I ran LDA calculations in SIESTA for 7 films that contain oxygen, and the table gives the resulting band gap, surface energy and ionisation energy.

```
crystal       crystal structure    film  band gap (eV)  surface energy (J/m²)  ionisation energy (eV)
Bi2SeO2(101)             I4/mmm  11.1 Å          1.209                   0.75                    4.73
SrW2O6(010)                C2/m  17.6 Å          1.234                   1.37                    6.00
In2O3(0001)                R-3c   4.8 Å          1.318                   1.50                    6.03
SnO2(100)                rutile   4.8 Å          1.550                   1.50                    8.10
Mg4CdO5(010)               Immm   4.3 Å          2.369                   1.07                    5.30
TaAlO4(100)               I-4m2   3.8 Å          4.107                   1.12                    7.93
SiO2(001)                rutile   5.4 Å          4.325                   2.07                    8.24
```

On the whole, the surface energy follows the ionisation energy: where the ionisation energy is higher, the surface energy is usually higher too. Compare TaAlO4(100) with SrW2O6(010). The ionisation energy is 7.93 eV for TaAlO4(100) and 6.00 eV for SrW2O6(010), so it is higher for TaAlO4(100), yet the surface energy of TaAlO4(100), 1.12 J/m², is lower than the 1.37 J/m² of SrW2O6(010). At the upper end of the surface energy values is SiO2(001) with 2.07 J/m². At the lower end is Bi2SeO2(101) with 0.75 J/m².